# Poisson's ratio and band gap for crystals that contain sulfur

We calculated Poisson's ratio and band gap for 9 crystals that contain sulfur. The method was HSE06+D3(BJ). The program was the unnamed code. The results are listed below.

| crystal | Poisson's ratio | band gap (eV) |
|---|---|---|
| Ga2Se2S3 (C2/m) | 0.2279 | 1.637 |
| Ga4Se3S (Cm) | 0.2356 | 1.777 |
| Ga2S5 (C2/m) | 0.2166 | 2.112 |
| GaS (R3m) | 0.2366 | 2.174 |
| SiGeS4 (I4_1/a) | 0.2516 | 2.278 |
| SiGe3S8 (I-42m) | 0.2532 | 2.301 |
| GaInSeS2 (Cmc2_1) | 0.2714 | 2.442 |
| C4S3F4 (P-1) | 0.3221 | 3.577 |
| CSO (R3m) | 0.2657 | 6.055 |

A higher Poisson's ratio tends to go with a larger band gap. Compare Ga2Se2S3 with Ga2S5. The Poisson's ratio of Ga2Se2S3, 0.2279, is higher than the 0.2166 of Ga2S5. The band gap of Ga2Se2S3, 1.637 eV, is smaller than the 2.112 eV of Ga2S5. This goes against the tendency. The Poisson's ratio ranges from 0.2166 for Ga2S5 to 0.3221 for C4S3F4.